Films with (010) faces: surface energy and mean nearest-neighbour distance

Listed are 9 films with (010) faces with their surface energy and mean nearest-neighbour distance, all computed at the PBEsol level in Quantum ESPRESSO 7.5.

\begin{tabular}{lrrrr}
\hline
crystal & crystal structure & film & surface energy (J/m²) & mean nearest-neighbour distance (Å) \\
\hline
GeSnO4(010) & Cmmm & 9.8 Å & 1.2 & 1.93 \\
LiYO2(010) & P2\_1/c & 12.2 Å & 1.4 & 1.96 \\
HfTiN(010) & Cmmm & 3.7 Å & 2.7 & 2.08 \\
KY2AgO4(010) & C2/m & 6.8 Å & 0.9 & 2.13 \\
Cu3Pt(010) & C2/m & 6.8 Å & 2.0 & 2.49 \\
TiAs2(010) & Pnnm & 9.8 Å & 1.2 & 2.54 \\
Na2MnCl4(010) & Pbam & 17.6 Å & 0.3 & 2.56 \\
In2Cu(010) & C2/m & 8.6 Å & 0.6 & 2.60 \\
CsBaI3(010) & Pnma & 10.5 Å & 0.2 & 3.41 \\
\hline
\end{tabular}

Crystals with a higher surface energy mostly have a smaller mean nearest-neighbour distance. Cu3Pt(010) and GeSnO4(010) run against the tendency. Cu3Pt(010) has the higher surface energy, 2.0 J/m² against 1.2 J/m², yet the larger mean nearest-neighbour distance, 2.49 Å against 1.93 Å. Of these crystals, CsBaI3(010) has the largest mean nearest-neighbour distance, at 3.41 Å, and GeSnO4(010) the smallest mean nearest-neighbour distance, at 1.93 Å.